The table below lists the defect formation energy, gap between filled and empty levels and maximum shift of a host atom of 7 point defects in crystals that contain oxygen, all calculated at the PBE level with VASP.

```
crystal	crystal structure	defect	defect formation energy (eV)	gap between filled and empty levels (eV)	max. shift of a host atom (Å)
Mg2ZnCdO4	P3m1	Li interstitial, cell of 33 atoms	-0.675	0.00	0.16
Bi2Se3O10	C2/c	O vacancy (site 2 of 5), cell of 29 atoms	0.599	3.19	0.45
LuYTa2O8	P2	Li interstitial, cell of 25 atoms	0.821	0.00	0.24
LiO	P6_3/mmc	Li interstitial, cell of 33 atoms	2.401	0.97	0.98
AlGaIn2O6	R3	O vacancy (site 1 of 2), cell of 39 atoms	4.343	1.40	0.41
Sc2AlInO6	R3	O vacancy (site 1 of 2), cell of 39 atoms	4.493	2.34	0.51
ScCuTeO	Pmm2	Cu-on-Sc antisite, cell of 32 atoms	5.336	0.00	0.12
```

The gap between filled and empty levels and the maximum shift of a host atom broadly rise together: where the one is larger, the other is usually larger as well. Compare the O vacancy in Bi2Se3O10 with the Li interstitial in LiO. With 3.19 eV against 0.97 eV, the O vacancy in Bi2Se3O10 has a larger gap between filled and empty levels, yet its maximum shift of a host atom of 0.45 Å is smaller than the 0.98 Å of the Li interstitial in LiO.

Each defect is treated as neutral, with its energy referred to the pure elements as the source or sink of atoms.